The table below lists the density of states near the Fermi level, Fermi velocity and lattice parameter a of 8 crystals with the Heusler structure, calculated with r2SCAN in GPAW. The mean atomic mass is derived from the formula alone and is included for reference.

| crystal | DOS within 0.2 eV of the Fermi level (states/eV per atom) | mean Fermi velocity (×10⁵ m/s) | a (Å) | mean atomic mass (u) |
|---|---|---|---|---|
| VGaNi2 | 0.769 | 2.7 | 5.76 | 60 |
| LiAl2Ni | 0.241 | 9.6 | 5.85 | 30 |
| LiZn2Rh | 0.299 | 9.1 | 5.98 | 60 |
| TiNi2Au | 0.938 | 3.4 | 5.98 | 91 |
| Al2CoAg | 0.571 | 5.3 | 6.02 | 55 |
| LiGa2Pd | 0.206 | 11.4 | 6.11 | 63 |
| V2WMo | 0.733 | 6.0 | 6.14 | 95 |
| HfPt2Sn | 0.470 | 6.8 | 6.61 | 172 |

Crystals with a higher Fermi velocity generally have a lower density of states near the Fermi level, although the trend is not without exceptions. Compare TiNi2Au with VGaNi2: the former has the higher Fermi velocity, at 3.4 ×10⁵ m/s against 2.7 ×10⁵ m/s, but its density of states near the Fermi level of 0.938 states/eV per atom is higher than the 0.769 states/eV per atom of VGaNi2. For the 3 entries that contain lithium, the mean density of states near the Fermi level comes to 0.249 states/eV per atom. For all other entries it is 0.696 states/eV per atom. In terms of density of states near the Fermi level, the extremes are TiNi2Au (0.938 states/eV per atom) and LiGa2Pd (0.206 states/eV per atom).